## Crystals of the Cu3Au type: lattice parameter a, Fermi velocity, Poisson's ratio and density of states near the Fermi level

Lattice parameter a, Fermi velocity, Poisson's ratio and density of states near the Fermi level of 6 crystals of the Cu3Au type, from LDA calculations in the unnamed plane-wave code.

| crystal | a (Å) | mean Fermi velocity (×10⁵ m/s) | Poisson's ratio | DOS within 0.2 eV of the Fermi level (states/eV per atom) |
|---|---|---|---|---|
| TiPt3 | 3.87 | 2.6 | 0.3008 | 0.43 |
| ThRh3 | 4.04 | 4.7 | 0.3084 | 0.83 |
| VPt3 | 3.84 | 2.7 | 0.3057 | 1.06 |
| NbPt3 | 3.93 | 2.6 | 0.3555 | 1.31 |
| ThPt3 | 4.15 | 2.0 | 0.3798 | 0.54 |
| TaPt3 | 3.93 | 2.6 | 0.3724 | 1.25 |

Poisson's ratio and lattice parameter a tend to rise together in this table. For TaPt3 the Poisson's ratio is higher than for ThRh3 (0.3724, 0.3084), but the lattice parameter a is smaller (3.93 Å, 4.04 Å). Poisson's ratio rises steadily along VPt3 0.3057, NbPt3 0.3555, TaPt3 0.3724, where one element moves down its group.